### Density of states near the Fermi level, distance to the site's neighbours and change in volume per atom of point defects in crystals that contain carbon

This entry gives density of states near the Fermi level, distance to the site's neighbours and change in volume per atom for 7 point defects in crystals that contain carbon. The values come from PBE calculations in the unnamed plane-wave code.

| crystal | crystal structure | defect | DOS within 0.4 eV of the Fermi level (states/eV per atom) | mean distance to neighbours (Å) | change in volume (%) |
|---|---|---|---|---|---|
| Hf3TiC2N2 | P4mm | Se-doped, cell of 32 atoms | 0.2 | 2.522 | 3.96 |
| Hf6C5 | C2/m | 6.67% Cl | 0.3 | 2.504 | 2.00 |
| Ti4Mo4C5 | Cm | Hf-doped, cell of 26 atoms | 0.5 | 2.253 | 1.16 |
| Re2C | P6_3/mmc | N-doped, cell of 24 atoms | 0.3 | 2.174 | -0.10 |
| Ta3Nb2C5 | R-3m | Ti-doped, cell of 40 atoms | 0.3 | 2.221 | -0.44 |
| Nb2AlC | P6_3/mmc | W-doped, cell of 32 atoms | 0.4 | 2.139 | -0.59 |
| GeSn2C | Cm | Ga-doped, cell of 36 atoms | 0.1 | 2.039 | -1.63 |

The density of states near the Fermi level of Hf-doped Ti4Mo4C5 is 0.5 states/eV per atom, the highest here. The density of states near the Fermi level of Ga-doped GeSn2C is 0.1 states/eV per atom, the lowest here. In this table, density of states near the Fermi level and change in volume per atom show no clear relation.